This table gives the elastic constant C13 and bulk modulus of 12 crystals of space group R-3m. The values come from PET-OMat-S calculations run in UPET 0.3.1.

\begin{tabular}{lrr}
\hline
crystal & C13 (GPa) & bulk modulus (GPa) \\
\hline
Ga4As3 & 49 & 52.97 \\
Al2TeS & 39 & 53.51 \\
Ge5TeSe2S2 & 41 & 55.03 \\
LiAlS2 & 21 & 64.52 \\
Sc2BiP & 62 & 73.81 \\
Mn2InNi4Sb & 81 & 133.27 \\
NbVSi2 & 128 & 152.23 \\
CrCo3 & 57 & 161.99 \\
CoRu3Si8 & 153 & 165.54 \\
ScNbC2 & 121 & 220.62 \\
Ta2Mo3 & 183 & 230.34 \\
TiTa2C2 & 144 & 236.09 \\
\hline
\end{tabular}

TiTa2C2 has the highest bulk modulus, with 236.09 GPa. Ga4As3 has the lowest, with 52.97 GPa. The elastic constant C13 and the bulk modulus tend to rise together. Where the elastic constant C13 is higher, the bulk modulus is mostly higher too. Ga4As3 and LiAlS2 go against this tendency. Ga4As3 has the higher elastic constant C13 of the two (49 GPa against 21 GPa). Yet its bulk modulus is lower (52.97 GPa against 64.52 GPa). The 3 crystals that contain sulfur have a mean bulk modulus of 57.69 GPa. The other crystals have a mean of 158.54 GPa.